We list 9 crystals of the CsCl type in the table below. Each row shows the density of states near the Fermi level, maximum atomic spin moment and degree of spin polarisation near the Fermi level of one crystal. These values were computed with PBEsol in FLEUR MaX-R8.1.

```
crystal  DOS within 0.2 eV of the Fermi level (states/eV per atom)  max. spin moment of an atom (μB)  degree of spin polarisation (%)
CoPb                                                           0.7                              1.02                               21
GdCu                                                           0.8                              7.00                                1
MnCo                                                           0.9                              2.67                               81
MnHg                                                           0.9                              3.66                               63
FePt                                                           1.4                              2.96                               82
ZrV                                                            1.6                              1.21                               10
SmCd                                                           4.4                              5.68                               87
NdCd                                                           7.9                              3.46                               93
ErZn                                                           8.3                              2.41                               93
```

In most cases, the crystal with the higher degree of spin polarisation near the Fermi level also has the higher density of states near the Fermi level. Compare MnCo with ZrV. The degree of spin polarisation near the Fermi level is higher for MnCo (81 % against 10 %). The density of states near the Fermi level is lower for MnCo (0.9 states/eV per atom against 1.6 states/eV per atom). This runs against the tendency.